I have now computed work function and surface energy for 17 films that contain gallium with PBEsol, running VASP, and the results are collected in the following table.

| crystal | crystal structure | film | work function (eV) | surface energy (J/m²) |
|---|---|---|---|---|
| Ti3Be2Ga(10-10) | P-3m1 | 3.7 Å | 3.681 | 2.425 |
| GaFe3(111) | Cu3Au type | 6.2 Å | 4.957 | 2.201 |
| Ga2CuSiN4(11-20) | P-6m2 | 4.8 Å | 5.259 | 1.899 |
| TiGaNiRu(110) | P4mm | 4.3 Å | 4.642 | 1.844 |
| Ga2InN3(10-10) | P-3m1 | 10.7 Å | 3.438 | 1.663 |
| Li2GaRh(110) | F-43m | 6.3 Å | 3.754 | 1.140 |
| Ga3Pt2(0001) | P-3m1 | 5.3 Å | 4.646 | 1.129 |
| GaAu(001) | Pnma | 12.7 Å | 4.370 | 1.078 |
| Ga2AsP(001) | C2/m | 20.0 Å | 4.522 | 0.956 |
| SrGa2CdPd(100) | P4/nmm | 4.4 Å | 3.142 | 0.905 |
| Al3GaBiAs3(11-20) | R3m | 6.2 Å | 4.915 | 0.641 |
| GaBSbN(11-20) | R3m | 5.2 Å | 4.550 | 0.619 |
| Ga3Sb2As(100) | Imm2 | 6.3 Å | 4.758 | 0.613 |
| AlGa2Sb3(100) | Imm2 | 6.5 Å | 4.768 | 0.607 |
| Ga2BSb2As(100) | Imm2 | 5.9 Å | 4.746 | 0.581 |
| GaIn2Te2Se(11-20) | P3m1 | 6.3 Å | 4.611 | 0.382 |
| GaIn2Te3(100) | C2/m | 19.2 Å | 4.372 | 0.340 |

The work function ranges from 3.142 eV for SrGa2CdPd(100) to 5.259 eV for Ga2CuSiN4(11-20). In this table, the surface energy and the work function show no clear connection. The surface energy of Li2GaRh(110), 1.140 J/m², is close to that of Ga3Pt2(0001), 1.129 J/m². The work function is not, since I get 3.754 eV and 4.646 eV.